## The net spin moment per atom and density of states near the Fermi level of some films with (001) faces that contain cobalt

Below are 9 films with (001) faces that contain cobalt. Their net spin moment per atom and density of states near the Fermi level come from calculations with PBE in FLEUR. Before these calculations, the structures had been relaxed with a different method, PBEsol.

```
crystal         crystal structure                     film  net moment per atom (μB)  DOS within 0.2 eV of the Fermi level (states/eV per atom)
FeCo3(001)                   P2/m                    8.1 Å                      1.88                                                      1.066
Co(001)                         –   9 Å, Co at the surface                      1.71                                                      1.126
Fe2Co4Pd3(001)                  –  12 Å, Fe at the surface                      1.57                                                      1.226
Co2PdRh(001)                    –   9 Å, Rh at the surface                      1.29                                                      1.221
CoPd(001)                       –   9 Å, Pd at the surface                      1.13                                                      1.230
Co2PdIr(001)                    –   9 Å, Ir at the surface                      1.10                                                      1.366
Co4Ni2Pd3(001)                  –  12 Å, Ni at the surface                      1.06                                                      1.383
Co2PtIr(001)                    –   9 Å, Pt at the surface                      1.02                                                      1.453
Co2Ir3(001)                     –  10 Å, Co at the surface                      0.81                                                      1.256
```

There is a trend in the table. Crystals with a larger net spin moment per atom tend to have a lower density of states near the Fermi level. Co4Ni2Pd3(001) does not fit the trend when compared with Co2Ir3(001). It has the larger net spin moment per atom of the two (1.06 μB and 0.81 μB). However, its density of states near the Fermi level is higher (1.383 states/eV per atom and 1.256 states/eV per atom). Taking only the 3 crystals that contain iridium, the mean density of states near the Fermi level is 1.358 states/eV per atom. Taking all the others, it is 1.209 states/eV per atom.